Using UPET with PET-OMAD-S+D3(BJ), bulk modulus and maximum zone-centre phonon frequency without LO shift were computed for 14 crystals of three elements, and these values make up the table below.

\begin{tabular}{lrr}
\hline
crystal & bulk modulus (GPa) & max. phonon at Γ, no LO shift (cm⁻¹) \\
\hline
WMo2Si6 (C222) & 222.79 & 429.8 \\
In2BN3 (Cmc2\_1) & 193.66 & 873.6 \\
BaTiO3 (cubic perovskite) & 177.99 & 467.1 \\
Sc5AlN6 (P-6m2) & 175.74 & 774.9 \\
Al5InP6 (Cm) & 84.43 & 452.9 \\
Al5As2P3 (I-4m2) & 80.97 & 469.6 \\
Mo5Te3Se7 (Cm) & 69.74 & 335.3 \\
Al4SbAs3 (P-43m) & 66.77 & 385.8 \\
Al4SbAs3 (R3m) & 66.18 & 375.0 \\
Al7Sb2As5 (R3m) & 65.58 & 381.2 \\
MgZn5Te6 (Pmm2) & 51.09 & 284.6 \\
InSb3S6 (R3m) & 47.64 & 303.8 \\
CuSbTe2 (Pnma) & 46.01 & 209.6 \\
BaNa2S2 (P-3m1) & 39.82 & 228.1 \\
\hline
\end{tabular}

Of all entries, WMo2Si6 shows the highest bulk modulus (222.79 GPa), while BaNa2S2 shows the lowest (39.82 GPa). Next, set maximum zone-centre phonon frequency without LO shift against bulk modulus. On the whole, the crystals with a higher maximum zone-centre phonon frequency without LO shift are those with a higher bulk modulus. Sc5AlN6 runs against this trend. Its maximum zone-centre phonon frequency without LO shift is higher than that of WMo2Si6 (774.9 cm⁻¹ against 429.8 cm⁻¹), yet its bulk modulus is lower (175.74 GPa against 222.79 GPa). The 5 crystals that contain antimony have a mean bulk modulus of 58.44 GPa. The others average 121.80 GPa. For BaTiO3 the maximum zone-centre phonon frequency without LO shift is 467.1 cm⁻¹, for Al5As2P3 it is 469.6 cm⁻¹, nearly equal. Their bulk modulus, however, is 177.99 GPa and 80.97 GPa respectively.